# Values of change in volume per atom and substitution energy in a set of lutetium-doped crystals

We calculated the change in volume per atom and substitution energy of 14 lutetium-doped crystals with r2SCAN, using VASP, and list them in the following table.

```
crystal   crystal structure                      defect  change in volume (%)  substitution energy (eV)
YC2                  I4/mmm  Lu-doped, cell of 24 atoms                  −1.0                       0.2
Pt                      fcc  Lu-doped, cell of 36 atoms                   1.0                      −4.2
SrCu4As2               R-3m  Lu-doped, cell of 28 atoms                  −3.0                       0.4
SnS2               I4_1/amd  Lu-doped, cell of 24 atoms                   1.6                      −2.8
CdSe               wurtzite  Lu-doped, cell of 36 atoms                   1.7                      −1.5
Ca2SiCO6                R32  Lu-doped, cell of 40 atoms                  −0.1                       1.2
YB6                   Pm-3m  Lu-doped, cell of 56 atoms                  −0.1                       0.8
La2YAlO6                R-3  Lu-doped, cell of 40 atoms                  −0.5                      −0.2
RbLaS2                 R-3m  Lu-doped, cell of 28 atoms                  −2.2                       0.5
SrTiO3               I4/mcm  Lu-doped, cell of 40 atoms                   3.2                       2.7
BaTiO3                 Amm2  Lu-doped, cell of 40 atoms                  −2.2                       0.4
ThPt2           cubic Laves  Lu-doped, cell of 24 atoms                  −1.0                      −0.5
SrO               rock salt  Lu-doped, cell of 32 atoms                  −2.2                       0.3
LaY3Se4               Pm-3m  Lu-doped, cell of 32 atoms                  −1.7                       0.4
```

Lu-doped SrTiO3 has the largest change in volume per atom (3.2 %) and Lu-doped SrCu4As2 the smallest change in volume per atom (−3.0 %). Within these crystals, the substitution energy gives little guide to the change in volume per atom. Only neutral defects are considered, and the pure elements serve as the reservoir for exchanged atoms.